Computed volume per atom and band gap across crystals of space group P-42_1m that contain oxygen

Calculations with SCAN in VASP give the volume per atom and band gap shown here. The set holds 6 crystals of space group P-42_1m that contain oxygen. The mean atomic mass is not a calculated result. It follows from the formula.

| crystal | volume per atom (Å³) | mean atomic mass (u) | band gap (eV) |
|---|---|---|---|
| MgBi2O6 | 13.1 | 60 | 0.0 |
| RuWO4 | 10.8 | 58 | 0.3 |
| WO3 | 13.9 | 58 | 1.5 |
| MgSb2O6 | 11.5 | 40 | 0.7 |
| MgAs2O6 | 9.7 | 30 | 0.6 |
| SiGeO4 | 8.6 | 27 | 3.7 |

SiGeO4 has the largest band gap in the table, at 3.7 eV. MgBi2O6 has the smallest band gap, at 0.0 eV. Band gap and mean atomic mass tend to move in opposite directions. Where the band gap is larger, the mean atomic mass is mostly lower. Not every crystal fits. WO3 has a larger band gap than MgAs2O6 (1.5 eV against 0.6 eV), but a higher mean atomic mass (58 u against 30 u). The 3 crystals that contain magnesium have a mean band gap of 0.4 eV. The others average 1.8 eV. Here is a group series: MgAs2O6 0.6 eV, MgSb2O6 0.7 eV, MgBi2O6 0.0 eV. The band gap is not monotonic along it.